These 6 crystals that contain nickel are listed with their volume per atom, formation energy and density of states at the Fermi level, which we calculated with r2SCAN in VASP. Mean atomic mass is read off the composition, so it is not a result of the runs.

```
crystal,structure,volume per atom (Å³),formation energy (eV/atom),mean atomic mass (u),DOS at the Fermi level (states/eV per atom)
NiSi2,fluorite,12.989,-0.347,38.29,0.3
NiSi2,I4/mmm,12.515,0.105,38.29,0.5
NiS,rock salt,13.025,-0.333,45.38,0.6
MnNi,CsCl type,12.422,-0.310,56.82,0.5
NiAg,WC type,13.919,0.346,83.28,0.9
HfNi2,cubic Laves,13.431,-0.467,98.63,0.6
```

As the density of states at the Fermi level goes up, the volume per atom mostly goes up with it. Compare MnNi and NiSi2 (fluorite). The density of states at the Fermi level of MnNi is higher (0.5 states/eV per atom against 0.3 states/eV per atom), but its volume per atom is smaller (12.422 Å³ against 12.989 Å³).